## Point defects in crystals that contain mercury, calculated change in volume per atom, maximum gap near the Fermi level and distance to the site's neighbours

We calculated change in volume per atom, maximum gap near the Fermi level and distance to the site's neighbours for 8 point defects in crystals that contain mercury with r2SCAN. VASP 6.6.1 was used for all runs. The results are listed below.

```
crystal,crystal structure,defect,change in volume (%),max. gap near the Fermi level (eV),mean distance to neighbours (Å)
ZnHgS2,P2,8.33% I,3.8,0.225,2.95
In2HgTe4,I-4,25% Zr,1.5,0.923,2.78
Cd2HgTe3,P3m1,"Se-doped, cell of 24 atoms",-1.6,0.393,2.71
Cd2HgS3,P3m1,12.5% In,1.4,0.581,2.53
Cu2HgGeS4,I-42m,"Zn-doped, cell of 32 atoms",-1.8,0.458,2.39
CdHgS2,P-4m2,"Zn-doped, cell of 32 atoms",-1.7,0.642,2.36
Cd3HgS4,Amm2,"Ga-doped, cell of 32 atoms",-0.7,1.007,2.32
Cd5HgS6,Pm,"Al-doped, cell of 24 atoms",-0.8,1.164,2.29
```

For Al-doped Cd5HgS6 the maximum gap near the Fermi level is 1.164 eV, the largest value here. For ZnHgS2 with 8.33% I it is 0.225 eV, the smallest value. A larger distance to the site's neighbours tends to go with a smaller maximum gap near the Fermi level. This is a tendency, not a strict rule. In2HgTe4 with 25% Zr and Zn-doped Cu2HgGeS4 go against this tendency. In2HgTe4 with 25% Zr has the larger distance to the site's neighbours of the two (2.78 Å against 2.39 Å). Yet its maximum gap near the Fermi level is larger: 0.923 eV against 0.458 eV.